Calculated formation energy, volume per atom and band gap of crystals of space group P2_1/m

Below are formation energy, volume per atom and band gap of 9 crystals of space group P2_1/m. All values were calculated with rVV10 in the unnamed code.

```
crystal  formation energy (eV/atom)  volume per atom (Å³)  band gap (eV)
NbMoTe4                     −0.2659                  27.0          0.000
AgCSN                        0.1834                  19.1          1.899
GeSnSe2                     −0.3551                  27.1          0.627
ThSe3                       −1.3385                  29.8          0.970
Ge2TeS                      −0.2267                  26.0          0.251
Sn3Se3S                     −0.4201                  27.5          0.000
PbH9C3I                     −0.1291                  13.0          2.759
ThS3                        −1.6913                  26.0          1.768
ThTe3                       −0.9343                  36.5          0.324
```

The formation energy is highest for AgCSN, at 0.1834 eV/atom, and lowest for ThS3, at −1.6913 eV/atom. A lower formation energy is mostly found in crystals whose volume per atom is larger. Compare Sn3Se3S and ThS3: the volume per atom is larger for Sn3Se3S (27.5 Å³, against 26.0 Å³), but the formation energy is higher (−0.4201 eV/atom, against −1.6913 eV/atom). ThS3 −1.6913 eV/atom, ThSe3 −1.3385 eV/atom, ThTe3 −0.9343 eV/atom: only one element changes, down the group, and the formation energy grows with each step.